**Calculated defect formation energy and outward shift of the neighbours of point defects in crystals that contain strontium**

Using UPET 0.3.1 with PET-OMat-S, the defect formation energy and outward shift of the neighbours were calculated for 20 point defects in crystals that contain strontium, and the results are collected below.

```
crystal       crystal structure                                                                                defect  defect formation energy (eV)  mean outward shift of neighbours (Å)
BaSrTi2O6                  P4mm                                                          Ba vacancy, cell of 39 atoms                           7.9                                 0.043
SrZrPd2Sb2                  R3m                                     Zr-on-Sb antisite (3-fold site), cell of 24 atoms                           3.5                                -0.201
SrCu4As2                   R-3m                                  Cu vacancy (next to 4 As and 6 Cu), cell of 27 atoms                           0.1                                -0.075
SrCd2SbP                   P3m1                                                          Sr vacancy, cell of 29 atoms                           3.4                                -0.033
SrHfN2                     R-3m                                                          Hf vacancy, cell of 27 atoms                          10.8                                 0.300
SrTe                  rock salt                                                          Sr vacancy, cell of 31 atoms                           1.9                                 0.075
SrGa2Au2                 P4/nmm                                            Ga vacancy (5-fold site), cell of 29 atoms                           0.8                                -0.154
Sr3CaSi8                    R32                                            Si vacancy (site 2 of 2), cell of 23 atoms                           0.7                                -0.082
SrHfSb2Te2                 P4mm                                                   Te-on-Sb antisite, cell of 24 atoms                          -0.2                                 0.029
Sr3LiSbO6                  R-3c                                                   Li-on-Sr antisite, cell of 44 atoms                           3.3                                 0.065
SrAuSi3                    I4mm  Si vacancy (5-fold site), +0.75% biaxial strain in the (001) plane, cell of 24 atoms                           1.2                                -0.218
Sr5Si3                   I4/mcm                                            Sr vacancy (4-fold site), cell of 31 atoms                           0.5                                 0.134
Sr2AlGa3Au4               P-4m2                                            Ga vacancy (5-fold site), cell of 29 atoms                           0.9                                -0.099
Sr4Se3S                   Pm-3m                                                    S-on-Se antisite, cell of 32 atoms                          -0.2                                -0.047
Sr2ZrSnO6                  I4/m                                                          Zr vacancy, cell of 39 atoms                          16.1                                 0.118
BaSr2Ti2SnO9               P3m1                                     Ti-on-Sr antisite (site 1 of 2), cell of 30 atoms                           2.4                                -0.015
SrMn2P2                   P-3m1                                                           P vacancy, cell of 29 atoms                           3.9                                -0.019
Ba3Sr3GaBiO2              P-4m2                                           Sr vacancy (12-fold site), cell of 29 atoms                           0.2                                 0.292
SrS                   rock salt                                                          Sr vacancy, cell of 31 atoms                           2.7                                 0.131
SrAl4                    I4/mmm                                                          Sr vacancy, cell of 44 atoms                           1.4                                -0.021
```

Averaged over the 5 crystals that contain oxygen, the defect formation energy is 6.0 eV. For the remaining crystals the mean is 2.1 eV. Comparing outward shift of the neighbours with defect formation energy across the table reveals no clear trend.

Defect energies are stated for neutral defects, with atoms exchanged with the pure elements.